Calculated values of lattice parameter b and shear modulus for 12 crystals of space group Pm that contain selenium follow. Method: PET-OMAD-S. Program: UPET 0.3.1. The mean atomic mass is not calculated but follows from the formula.

\begin{tabular}{lrrr}
\hline
crystal & b (Å) & shear modulus (GPa) & mean atomic mass (u) \\
\hline
Zn4TeSeS2 & 3.971 & 27.4 & 66.5 \\
MgSnPb4Se2S4 & 4.092 & 25.3 & 104.8 \\
Cd2Pb6Se5S3 & 4.162 & 21.0 & 122.4 \\
Zn2Pb6Se5S3 & 4.110 & 18.9 & 116.6 \\
Mg2Zn2TeSe3 & 4.174 & 17.4 & 68.0 \\
In3AgSbAsSe2 & 4.373 & 17.1 & 100.9 \\
Hg2Pb6Se5S3 & 4.280 & 16.3 & 133.5 \\
Cd10Te8SeS & 4.514 & 14.3 & 112.8 \\
Cd6Te3Se2S & 4.412 & 14.1 & 103.9 \\
MgCd3Te2Se2 & 4.428 & 13.2 & 96.8 \\
Cd3HgTe2Se2 & 4.448 & 13.0 & 118.9 \\
Mg2Hg2Te3Se & 4.519 & 10.8 & 113.9 \\
\hline
\end{tabular}

Where the shear modulus is higher, the lattice parameter b is mostly smaller. Cd10Te8SeS is an exception: its shear modulus is higher than that of MgCd3Te2Se2 (14.3 GPa against 13.2 GPa), yet its lattice parameter b is larger (4.514 Å against 4.428 Å). The highest shear modulus belongs to Zn4TeSeS2 (27.4 GPa), the lowest shear modulus to Mg2Hg2Te3Se (10.8 GPa).